The table below lists the elastic constant C11 and refractive index of 17 crystals of space group P3m1, calculated with PBEsol in Quantum ESPRESSO 7.5.

| crystal | C11 (GPa) | long-wavelength refractive index |
|---|---|---|
| MgZnCd2S4 | 89 | 2.368 |
| ScAlN2 | 272 | 2.434 |
| Al2GaP3 | 158 | 3.013 |
| YScGaN3 | 346 | 3.127 |
| GaAlN2 | 364 | 2.269 |
| ZnBeS2 | 143 | 2.388 |
| GaBN2 | 397 | 2.338 |
| InSiCN | 313 | 2.700 |
| CaMg2AsP | 114 | 2.947 |
| MgZn5Se6 | 97 | 2.645 |
| YAgSe2 | 97 | 2.940 |
| YAgS2 | 117 | 2.730 |
| MgZnSe2 | 82 | 2.454 |
| Sc2AlGaN4 | 267 | 2.486 |
| GaAlP2 | 157 | 3.079 |
| Al3AsP2 | 149 | 2.944 |
| YAlN2 | 201 | 2.501 |

Plotted against each other, the elastic constant C11 and the refractive index of these crystals scatter without a clear trend. Separating out the 7 crystals that contain nitrogen gives a mean elastic constant C11 of 309 GPa for that group and 120 GPa for the remainder. The highest elastic constant C11 in the set belongs to GaBN2 (397 GPa), and the lowest belongs to MgZnSe2 (82 GPa).